### Summary of density of states near the Fermi level, substitution energy and change in volume per atom for lead-doped crystals

The density of states near the Fermi level, substitution energy and change in volume per atom of 10 lead-doped crystals were calculated with the unnamed plane-wave code at the PBEsol level and are collected in the table.

| crystal | crystal structure | defect | DOS within 0.4 eV of the Fermi level (states/eV per atom) | substitution energy (eV) | change in volume (%) |
|---|---|---|---|---|---|
| NaIn2TlC2 | P-6m2 | Pb-doped, cell of 24 atoms | 0.3 | 0.3 | −0.70 |
| Cu5Au3Sn8 | P2/m | Pb-doped, cell of 32 atoms | 0.3 | 0.4 | 0.64 |
| Ni3Cu3Sb2 | P-4m2 | Pb-doped, cell of 32 atoms | 0.5 | 0.9 | 0.65 |
| Y5Si3 | P6_3/mcm | Pb-doped, cell of 32 atoms | 0.7 | 0.5 | 1.54 |
| GaInSb2 | Cm | Pb-doped, cell of 32 atoms | 0.4 | 0.1 | 1.87 |
| AlPt3 | I4/mcm | Pb-doped, cell of 32 atoms | 0.5 | 2.8 | 1.96 |
| TaAlCo2 | Heusler | Pb-doped, cell of 32 atoms | 0.6 | 2.9 | 2.01 |
| AlRu | CsCl type | Pb-doped, cell of 32 atoms | 0.6 | 2.2 | 2.57 |
| AlCo | CsCl type | Pb-doped, cell of 32 atoms | 0.6 | 3.7 | 3.00 |
| Fe6Ge2B | P-62m | Pb-doped, cell of 27 atoms | 0.7 | 2.8 | 3.70 |

In most cases a crystal with a higher substitution energy also has a larger change in volume per atom. One exception is Pb-doped Cu5Au3Sn8, whose substitution energy of 0.4 eV is higher than the 0.1 eV of Pb-doped GaInSb2, whilst its change in volume per atom, 0.64 %, is smaller than 1.87 %. Of the crystals listed, 4 contain aluminium. Their mean substitution energy is 2.9 eV, compared with 0.8 eV for the rest. The defects are neutral, and their energies are for atoms exchanged with the pure elements.